For 9 crystals that contain tin, the density, mean nearest-neighbour distance and formation energy were computed with PBE+D3(BJ) in CP2K. The table shows them. For completeness: the mean atomic mass is derived from the formula alone.

```
crystal	density (g/cm³)	mean nearest-neighbour distance (Å)	mean atomic mass (u)	formation energy (eV/atom)
GeSn2Pb3 (Imm2)	7.013	2.8239	155	0.23
Ag2Sn3 (P-3m1)	7.716	2.9089	114	0.10
CdSnTeSe (Pmm2)	6.445	2.8552	109	-0.39
GeSnPbC (R3m)	7.004	2.3664	103	0.83
SnPbNCl (R3m)	7.091	2.6573	94	-0.14
ZnSnAs2 (P-4m2)	5.431	2.5077	83	-0.12
SnS2 (P6_3mc)	4.498	2.6029	61	-0.49
KInSn2O6 (P4/mmm)	5.999	2.1864	49	-1.28
SnSiO4 (I4_1md)	5.714	1.8179	35	-1.98
```

In most cases, the crystal with the higher mean atomic mass also has the higher density. Compare CdSnTeSe with SnPbNCl: mean atomic mass 109 u against 94 u, density 6.445 g/cm³ against 7.091 g/cm³. The mean atomic mass of CdSnTeSe is higher, and still its density is lower. Although its atoms are heavier, CdSnTeSe is less dense than SnPbNCl, because its volume per atom is larger: 28.2 Å³ against 22.0 Å³. Density is mean atomic mass over volume per atom, so the extra room outweighs the extra mass. The same kind of exception occurs for ZnSnAs2 and KInSn2O6. Although ZnSnAs2 has the higher mean atomic mass of the two (83 u against 49 u), its density is lower: 5.431 g/cm³ against 5.999 g/cm³. ZnSnAs2 is less dense than KInSn2O6 because its volume per atom is larger, 25.5 Å³ against 13.5 Å³. This holds although its atoms are heavier, as density is mean atomic mass over volume per atom. Of the crystals in the table, Ag2Sn3 has the highest density, 7.716 g/cm³, and SnS2 the lowest density, 4.498 g/cm³. Of the crystals, 3 contain lead. Their mean density is 7.036 g/cm³, that of the others 5.967 g/cm³.